# Maximum zone-centre phonon frequency without LO shift, mean nearest-neighbour distance and minimum optical phonon frequency of crystals that contain zinc

The following table gives calculated values of maximum zone-centre phonon frequency without LO shift, mean nearest-neighbour distance and minimum optical phonon frequency for 9 crystals that contain zinc. All calculations used PET-OMat-S and were run in UPET.

```
crystal              max. phonon at Γ, no LO shift (cm⁻¹)  mean nearest-neighbour distance (Å)  min. optical phonon at Γ (cm⁻¹)
Zn2NiPd (P4/mmm)                                   214.55                                 2.55                              137
ZnFe6Si (R-3m)                                     342.23                                 2.41                              136
TiZn2Ni2Au (P4mm)                                  228.38                                 2.57                               67
Zn5TeSeS3 (R3m)                                    315.67                                 2.41                               36
Mg3Zn2Cd3Te8 (Pm)                                  261.83                                 2.76                               24
BaZn4Pb7S12 (Pm)                                   302.15                                 2.54                               14
Ta2ZnPb (Pmmm)                                     176.84                                 2.85                              -53
Cs2ZnPbBr6 (P4/mmm)                                203.96                                 2.97                             -120
Na2ZnGeO4 (P-3m1)                                  547.58                                 2.08                             -135
```

A larger mean nearest-neighbour distance mostly goes with a lower maximum zone-centre phonon frequency without LO shift in this table. An exception: Mg3Zn2Cd3Te8 has a larger mean nearest-neighbour distance than Zn2NiPd (2.76 Å and 2.55 Å), but the maximum zone-centre phonon frequency without LO shift of Mg3Zn2Cd3Te8, 261.83 cm⁻¹, is higher than that of Zn2NiPd, 214.55 cm⁻¹. The maximum zone-centre phonon frequency without LO shift is highest for Na2ZnGeO4 and lowest for Ta2ZnPb, at 547.58 cm⁻¹ and 176.84 cm⁻¹ respectively.

The table of phonon frequencies should be read with one convention in mind: a negative value marks an imaginary frequency. Where such a value occurs, the structure is not stable in this form.